Set out below are the shear modulus, isotopically pure lattice thermal conductivity at 300 K and elastic constant C44 of 17 crystals that contain sulfur. Every value was calculated with UPET 0.3.1, using PET-OMat-S.

| crystal | shear modulus (GPa) | lattice thermal conductivity at 300 K, single isotopes (W/(m K)) | C44 (GPa) |
|---|---|---|---|
| Zn2CdSeS2 (I-4m2) | 26 | 12.3 | 35 |
| ZnS (P6_3mc) | 34 | 29.1 | 30 |
| MgZn5Se2S4 (P3m1) | 28 | 10.8 | 23 |
| Na2S (antifluorite) | 14 | 4.5 | 14 |
| Al2S3 (R-3c) | 51 | 9.1 | 44 |
| K6SeS2 (I4/mmm) | 8 | 1.9 | 7 |
| Na6SeS2 (I4/mmm) | 15 | 2.7 | 14 |
| ZnBeS2 (P-4m2) | 45 | 26.0 | 58 |
| Rb2S (antifluorite) | 7 | 1.9 | 6 |
| Li2S (antifluorite) | 33 | 11.9 | 33 |
| K2S (antifluorite) | 9 | 3.1 | 7 |
| RuS2 (Pa-3) | 113 | 31.9 | 86 |
| ZnCdSeS (P3m1) | 21 | 9.9 | 19 |
| KIrS2 (P-3m1) | 40 | 16.6 | 28 |
| GaCuHg2S4 (I-4) | 24 | 1.3 | 34 |
| MgS (wurtzite) | 18 | 35.3 | 18 |
| MgS (rock salt) | 51 | 15.5 | 53 |

The isotopically pure lattice thermal conductivity at 300 K ranges from 1.3 W/(m K) for GaCuHg2S4 to 35.3 W/(m K) for MgS (wurtzite). There is a general tendency for the isotopically pure lattice thermal conductivity at 300 K to be higher in those crystals whose shear modulus is higher. Compare Al2S3 with MgS (wurtzite): the shear modulus is higher for Al2S3 (51 GPa, against 18 GPa), whereas the isotopically pure lattice thermal conductivity at 300 K is lower (9.1 W/(m K), against 35.3 W/(m K)). In the series Li2S 11.9 W/(m K), Na2S 4.5 W/(m K), K2S 3.1 W/(m K), Rb2S 1.9 W/(m K), only one element changes, moving down a group of the periodic table, and the isotopically pure lattice thermal conductivity at 300 K falls at each step.